Below are 12 films with (100) faces. For each, the table gives mean nearest-neighbour distance and surface energy, calculated with MACE-MPA-0 in MACE.

| crystal | crystal structure | film | mean nearest-neighbour distance (Å) | surface energy (J/m²) |
|---|---|---|---|---|
| Ti2Si3Ge(100) | C2 | 4.2 Å | 2.54 | 1.4 |
| NaCuSe(100) | P4/nmm | 8.1 Å | 2.59 | 0.4 |
| HfTiO4(100) | Pmma | 3.9 Å | 1.92 | 0.6 |
| BaSrZrHfO6(100) | I-4 | 5.9 Å | 2.12 | 0.9 |
| Li3AlGa2O6(100) | C2/m | 8.4 Å | 1.89 | 1.7 |
| WSi2(100) | I4/mmm | 8.1 Å | 2.55 | 2.8 |
| SiO2(100) | rutile | 16.9 Å | 1.76 | 1.0 |
| Pd2TeSe3(100) | P2_1 | 12.6 Å | 2.55 | 0.2 |
| NiAs2(100) | Pnnm | 11.8 Å | 2.33 | 1.2 |
| PdPtSi2(100) | Pmn2_1 | 3.5 Å | 2.42 | 1.1 |
| YSc4N5(100) | C2/m | 14.1 Å | 2.16 | 2.6 |
| KNi2Sb2P2(100) | Immm | 6.3 Å | 2.41 | 0.5 |

Knowing the surface energy of a crystal here does not help predict its mean nearest-neighbour distance. The highest surface energy belongs to WSi2(100) (2.8 J/m²). The lowest surface energy belongs to Pd2TeSe3(100) (0.2 J/m²).